# Computed values of lattice parameter a, density and minimum direct gap for crystals with the rock-salt structure

This table holds calculated lattice parameter a, density and minimum direct gap for 8 crystals with the rock-salt structure. I ran the calculations in VASP at the N12 level. Unlike the other columns, the mean atomic mass comes from the formula, not from the calculations.

| crystal | a (Å) | mean atomic mass (u) | density (g/cm³) | minimum direct gap (eV) |
|---|---|---|---|---|
| PbTe | 6.488 | 167 | 8.142 | 0.77 |
| PbSe | 6.144 | 143 | 8.196 | 0.39 |
| BaO | 5.500 | 77 | 6.121 | 2.15 |
| SrO | 5.127 | 52 | 5.108 | 3.47 |
| CaO | 4.756 | 28 | 3.462 | 4.02 |
| GaN | 4.194 | 42 | 7.539 | 2.88 |
| AlN | 4.004 | 20 | 4.241 | 5.98 |
| BeO | 3.595 | 13 | 3.576 | 9.11 |

- As a rule, the minimum direct gap falls as the mean atomic mass rises in this table, though not in every case.
- One deviation concerns PbTe and PbSe: with 167 u against 143 u, PbTe has the higher mean atomic mass, yet its minimum direct gap, 0.77 eV, is larger than the 0.39 eV of PbSe.
- In the series CaO 4.02 eV, SrO 3.47 eV, BaO 2.15 eV, only one element changes, and the minimum direct gap decreases at every step.
- The minimum direct gap ranges from 0.39 eV for PbSe to 9.11 eV for BeO.